Point defects in crystals that contain nitrogen: density of states near the Fermi level, change in volume per atom and distance to the site's neighbours

The table lists the density of states near the Fermi level, change in volume per atom and distance to the site's neighbours of 11 point defects in crystals that contain nitrogen. All values were calculated with r2SCAN in the unnamed plane-wave code.

\begin{tabular}{lrrrrr}
\hline
crystal & crystal structure & defect & DOS within 0.4 eV of the Fermi level (states/eV per atom) & change in volume (\%) & mean distance to neighbours (Å) \\
\hline
ZrMoN2 & P-6m2 & 12.5\% W & 0.39 & 0.05 & 2.099 \\
Ti6CN5 & C2/m & O-doped, cell of 24 atoms & 0.40 & 0.28 & 2.195 \\
HfTaN2 & Amm2 & 16.7\% Zr & 0.31 & 0.29 & 2.264 \\
MoN & P6\_3/mmc & 6.25\% O & 0.42 & 0.33 & 2.229 \\
NbMo3C2N2 & P3m1 & B-doped, cell of 32 atoms & 0.29 & 0.59 & 2.220 \\
Ti2N & rutile & 6.25\% Hf & 0.47 & 1.67 & 2.158 \\
Ta2NbN3 & P-62c & Sb-doped, cell of 36 atoms & 0.14 & 2.35 & 2.335 \\
Hf3CN2 & Immm & Cl-doped, cell of 30 atoms & 0.27 & 2.72 & 2.531 \\
Ta3Nb3C2N4 & Cm & 16.7\% Si & 0.34 & 2.99 & 2.364 \\
BaN2 & C2/c & Se-doped, cell of 24 atoms & 0.52 & 5.24 & 1.825 \\
Zr2HfTiN4 & P2/m & 25\% S & 0.34 & 13.63 & 2.524 \\
\hline
\end{tabular}

- Se-doped BaN2 has the highest density of states near the Fermi level, 0.52 states/eV per atom. Sb-doped Ta2NbN3 has the lowest density of states near the Fermi level, 0.14 states/eV per atom.
- In most cases, a higher density of states near the Fermi level goes with a smaller distance to the site's neighbours.
- Compare Ta3Nb3C2N4 with 16.7% Si with B-doped NbMo3C2N2. The density of states near the Fermi level of Ta3Nb3C2N4 with 16.7% Si is higher, at 0.34 states/eV per atom against 0.29 states/eV per atom. But its distance to the site's neighbours is larger, at 2.364 Å against 2.220 Å.
- MoN with 6.25% O and ZrMoN2 with 12.5% W also break the trend. MoN with 6.25% O has the higher density of states near the Fermi level (0.42 states/eV per atom vs. 0.39 states/eV per atom), yet its distance to the site's neighbours is larger than that of ZrMoN2 with 12.5% W (2.229 Å vs. 2.099 Å).
- On average, the density of states near the Fermi level is 0.26 states/eV per atom for the 3 crystals that contain niobium. For the rest, it is 0.39 states/eV per atom.